### Defect formation energy and density of states near the Fermi level of point defects in crystals that contain hafnium

For 12 point defects in crystals that contain hafnium, the defect formation energy and density of states near the Fermi level were calculated with PBE+D3(BJ), using GPAW, and are listed in the table.

| crystal | crystal structure | defect | defect formation energy (eV) | DOS within 0.4 eV of the Fermi level (states/eV per atom) |
|---|---|---|---|---|
| Hf4Te5Se3 | P3m1 | Te-on-Se antisite (site 3 of 3), cell of 36 atoms | 0.803 | 0.25 |
| HfTe2 | CdI2 type | Hf interstitial, +1.2% biaxial strain in the (0001) plane, cell of 28 atoms | 1.917 | 0.36 |
| HfTaSe2S2 | Pm | S vacancy (next to 1 Hf and 2 Ta), cell of 23 atoms | 3.288 | 0.34 |
| HfSiTe | P4/nmm | Te-on-Si antisite, cell of 24 atoms | 1.057 | 0.25 |
| Hf4Te3Se3S2 | P3m1 | Se vacancy (site 2 of 3), cell of 35 atoms | 3.725 | 0.29 |
| ZrHfTe2Se2 | P2/m | Zr vacancy, cell of 23 atoms | 5.064 | 0.37 |
| ZrHfTe2S2 | Pm | Zr-on-Hf antisite (site 2 of 2), cell of 24 atoms | -0.125 | 0.22 |
| HfTiSe4 | P-3m1 | O interstitial, cell of 25 atoms | -0.911 | 0.16 |
| ZrHfTeS3 | P3m1 | S vacancy (site 1 of 3), cell of 23 atoms | 4.468 | 0.41 |
| Hf2TiTa2Se10 | P3m1 | Se vacancy (site 9 of 10), cell of 44 atoms | 2.765 | 0.36 |
| Hf2TeS3 | P3m1 | S vacancy (site 2 of 3), cell of 23 atoms | 4.405 | 0.35 |
| HfTiPtSe6 | P3m1 | Ti vacancy, cell of 35 atoms | 5.239 | 0.30 |

Of all entries, the O interstitial in HfTiSe4 shows the lowest defect formation energy, -0.911 eV, while the Ti vacancy in HfTiPtSe6 shows the highest, 5.239 eV. As a rule, the density of states near the Fermi level is higher where the defect formation energy is higher, though the trend is not strict. For the Ti vacancy in HfTiPtSe6 and the Hf interstitial in HfTe2, the relation is reversed. The defect formation energy of the Ti vacancy in HfTiPtSe6 is higher (5.239 eV against 1.917 eV), but its density of states near the Fermi level is lower (0.30 states/eV per atom against 0.36 states/eV per atom). The defects here carry no charge, and the energies assume exchange of atoms with the pure elements.